Crystals that contain zirconium and their calculated formation energy, mean nearest-neighbour distance and Fermi velocity

The table lists the formation energy, mean nearest-neighbour distance and Fermi velocity of 9 crystals that contain zirconium, as calculated with LDA in VASP.

| crystal | formation energy (eV/atom) | mean nearest-neighbour distance (Å) | mean Fermi velocity (×10⁵ m/s) |
|---|---|---|---|
| ZrTiGe (R3m) | -0.270 | 2.529 | 2.20 |
| ZrVGe2 (P4/mmm) | -0.268 | 2.581 | 2.61 |
| ZrTiGe2 (P-6m2) | -0.494 | 2.733 | 3.49 |
| ZrPt3 (Cu3Au type) | -1.074 | 2.814 | 3.84 |
| ZrSiGe2 (Amm2) | -0.144 | 2.494 | 4.53 |
| ZrNbSi2 (Pmmm) | -0.490 | 2.642 | 5.14 |
| ZrN (zinc blende) | -1.737 | 2.122 | 6.64 |
| ZrTiCN (R3m) | -1.533 | 2.182 | 6.66 |
| Zr2CN (R-3m) | -1.600 | 2.294 | 8.25 |

The table shows a tendency for the formation energy to be lower in crystals whose Fermi velocity is higher. An exception is found in ZrSiGe2 and ZrTiGe: although the Fermi velocity of ZrSiGe2 is higher (4.53 ×10⁵ m/s against 2.20 ×10⁵ m/s), its formation energy is higher than that of ZrTiGe (-0.144 eV/atom against -0.270 eV/atom). The tendency is also not followed by ZrNbSi2 relative to ZrPt3. At 5.14 ×10⁵ m/s, the Fermi velocity of ZrNbSi2 is higher than that of ZrPt3 (3.84 ×10⁵ m/s), whereas the formation energy of ZrNbSi2, at -0.490 eV/atom, is higher than that of ZrPt3, at -1.074 eV/atom. For the 3 crystals that contain nitrogen, the formation energy averages -1.623 eV/atom. The other crystals average -0.457 eV/atom.